### Calculated effective electron mass and band gap for crystals of space group Pm

The table below lists 8 crystals of space group Pm with their effective electron mass and band gap. All values were calculated with LDA in VASP. All calculations start from structures relaxed beforehand with r2SCAN.

| crystal | electron mass (mₑ) | band gap (eV) |
|---|---|---|
| YGaIn2N4 | 0.12 | 0.617 |
| CsKGe2Br6 | 0.57 | 2.912 |
| Si7PbC8 | 0.27 | 0.891 |
| Ba2SrTi3O9 | 0.66 | 1.931 |
| Si7SnC8 | 0.36 | 1.483 |
| CsNaGe2Br6 | 0.56 | 2.815 |
| ZnCd2Te3 | 0.05 | 0.531 |
| CsRbGe2Br6 | 0.60 | 2.983 |

The effective electron mass is largest for Ba2SrTi3O9 (0.66 mₑ) and smallest for ZnCd2Te3 (0.05 mₑ). On the whole, a larger band gap tends to come with a larger effective electron mass. This does not hold for CsKGe2Br6 and Ba2SrTi3O9. The band gap of CsKGe2Br6 is larger (2.912 eV against 1.931 eV), but its effective electron mass of 0.57 mₑ is smaller than the 0.66 mₑ of Ba2SrTi3O9. Each step down the group in CsNaGe2Br6 0.56 mₑ, CsKGe2Br6 0.57 mₑ, CsRbGe2Br6 0.60 mₑ gives a larger value of the effective electron mass.